Here we look at 15 crystals that contain boron. For each one, the table gives the longitudinal speed of sound, bulk modulus, shear modulus and transverse speed of sound as calculated with PET-OMat-S using UPET.

| crystal | structure | longitudinal speed of sound (km/s) | bulk modulus (GPa) | shear modulus (GPa) | transverse speed of sound (km/s) |
|---|---|---|---|---|---|
| Ga3InBSb5 | R3m | 3.841 | 47.30 | 24.67 | 2.13 |
| In2BSb2As | I-4m2 | 3.930 | 53.83 | 24.56 | 2.09 |
| Al2InB3SbAs5 | Cm | 5.388 | 75.40 | 47.12 | 3.15 |
| Sc6TlSnB2 | Fm-3m | 5.762 | 83.65 | 61.87 | 3.52 |
| Al3GaB2As6 | Cm | 5.812 | 78.87 | 49.35 | 3.39 |
| Ta3NbB4 | Pm-3m | 6.165 | 241.55 | 148.10 | 3.58 |
| FeB2 | P6/mmm | 7.538 | 198.98 | 101.61 | 4.15 |
| Zr3VB4 | Pm | 7.755 | 179.39 | 141.29 | 4.81 |
| MoB | I4_1/amd | 7.773 | 294.51 | 166.13 | 4.41 |
| GaBN2 | P3m1 | 8.687 | 227.77 | 118.74 | 4.82 |
| ScVB2 | P2_1/m | 8.892 | 165.94 | 139.53 | 5.60 |
| Zr2NbMoB8 | Pmmm | 8.900 | 253.30 | 199.71 | 5.52 |
| Ti2CrB2 | P4/mbm | 9.107 | 215.29 | 164.99 | 5.61 |
| Al2B2P3N | Fmm2 | 9.367 | 133.59 | 82.61 | 5.45 |
| AlGa2B3N6 | Cm | 9.424 | 230.72 | 128.81 | 5.33 |

Among these crystals, Zr2NbMoB8 has the highest shear modulus (199.71 GPa). The lowest value, 24.56 GPa, is found for In2BSb2As. As a general pattern, the shear modulus tends to be higher where the bulk modulus is higher. Some crystals may not follow it.

Exceptions do occur, such as GaBN2 compared with Zr3VB4. With 227.77 GPa against 179.39 GPa, GaBN2 has the higher bulk modulus, but its shear modulus (118.74 GPa) is lower than that of Zr3VB4 (141.29 GPa). Here is another way to group the data. Taking only the 3 crystals that contain indium, the mean shear modulus is 32.12 GPa. All the others give 125.23 GPa.

Keep in mind that these calculations say nothing about whether every crystal here can actually be made. Some are known only on paper.